### Table of calculated elastic constant C33, elastic constant C11 and longitudinal speed of sound for crystals of three elements

Calculations with PET-OMat-S, carried out in UPET 0.3.1, provided the elastic constant C33, elastic constant C11 and longitudinal speed of sound of the 10 crystals of three elements given in the table. The mean atomic mass is not a calculated quantity. It follows directly from the chemical formula.

| crystal | structure | C33 (GPa) | C11 (GPa) | mean atomic mass (u) | longitudinal speed of sound (km/s) |
|---|---|---|---|---|---|
| In6Sb5P | P-4m2 | 59 | 70.14 | 110.7 | 3.537 |
| Zn5Te4Se | R3m | 85 | 78.30 | 91.6 | 3.679 |
| Cd4SnSe5 | R-3m | 84 | 88.94 | 96.3 | 3.688 |
| Cu2SnSb | P-6m2 | 114 | 101.71 | 91.9 | 3.724 |
| TiCu2Ag | I-4m2 | 147 | 139.36 | 70.7 | 4.539 |
| Ti2CuW | P4/mmm | 196 | 202.84 | 85.8 | 4.684 |
| Ta2W4Mo | R-3m | 383 | 397.90 | 170.5 | 4.856 |
| Ta5W2C7 | R-3m | 514 | 539.55 | 96.9 | 6.118 |
| Hf3NbC4 | R-3m | 448 | 469.09 | 84.6 | 6.432 |
| Al4PN3 | P3m1 | 288 | 239.42 | 22.6 | 9.141 |

The elastic constants C11 and elastic constants C33 in the table are broadly correlated: crystals with a higher elastic constant C11 mostly show a higher elastic constant C33. One deviation from the trend is found when Cd4SnSe5 is compared with Zn5Te4Se: with a higher elastic constant C11 (88.94 GPa against 78.30 GPa), Cd4SnSe5 nevertheless has an elastic constant C33 that is lower (84 GPa against 85 GPa). When the crystals are divided according to whether they contain tungsten, the mean elastic constant C33 is 364 GPa for the 3 that do and 175 GPa for those that do not. Of the crystals listed, Ta5W2C7 has the highest elastic constant C33 (514 GPa) and In6Sb5P the lowest elastic constant C33 (59 GPa).